This entry collects minimum direct gap and ionisation energy of 7 films with (100) faces that contain selenium. We calculated everything with HSE06@PBE, using GPAW. All geometries had been relaxed with PBEsol before this step.

```
crystal          crystal structure    film  minimum direct gap (eV)  ionisation energy (eV)
Pb5TeSe4(100)                 C2/m   6.3 Å                     1.06                    4.98
BiSbSe3(100)                  Pnma  17.4 Å                     1.49                    5.52
Cd3Te2Se(100)                I-4m2   4.5 Å                     2.51                    5.81
MgCd2Se3(100)                I-4m2  10.7 Å                     2.46                    6.40
ZnTl2GeSe4(100)              I-42m   7.9 Å                     1.46                    6.16
ZnCd2SeS2(100)                Imm2   4.1 Å                     3.16                    6.55
Zn2HgSeS2(100)                Imm2   7.9 Å                     2.55                    6.43
```

- Of all crystals in the table, ZnCd2SeS2(100) has the largest minimum direct gap (3.16 eV) and Pb5TeSe4(100) the smallest minimum direct gap (1.06 eV).
- There is a general tendency for a higher ionisation energy to come with a larger minimum direct gap.
- Not every pair follows it. For MgCd2Se3(100) the ionisation energy is 6.40 eV and for Cd3Te2Se(100) it is 5.81 eV, but the minimum direct gap of MgCd2Se3(100) (2.46 eV) is smaller than that of Cd3Te2Se(100) (2.51 eV).